**Crystals that contain silicon: calculated formation energy and elastic constant C12**

Calculated values of the formation energy and elastic constant C12 are reported here for 14 crystals that contain silicon. All calculations were carried out in VASP 6.6.1 at the PBEsol level.

```
crystal             formation energy (eV/atom)  C12 (GPa)
WSiC2 (R3m)                             0.3032        139
SiSn2 (I4_1/amd)                        0.1453         40
Si5SnC6 (P31m)                         -0.0699        107
SiC (zinc blende)                      -0.2719        137
Cu2HgSiSe4 (I-42m)                     -0.2809         60
VWSi2Ge2 (P4/mmm)                      -0.3103        142
SiSnS4 (I-4)                           -0.5102          0
VSi2 (P6_422)                          -0.5944         62
TiNb2Si2 (P4/mbm)                      -0.8306        102
Zr2TiSi2 (P4/mbm)                      -0.9182         76
ZnCdSi2O6 (R3)                         -2.1813        139
Mg2SiGeO6 (R3)                         -2.5628        144
Mg4TiSiO8 (F-43m)                      -2.9280        115
ZrSiO4 (I-4m2)                         -2.9833        120
```

Across these crystals, the formation energy gives no clear indication of the elastic constant C12. Among the crystals, 3 contain tin. Their mean elastic constant C12 is 49 GPa, against 112 GPa for the remainder. Of all entries, Mg2SiGeO6 has the highest elastic constant C12, at 144 GPa, while SiSnS4 has the lowest, at 0 GPa.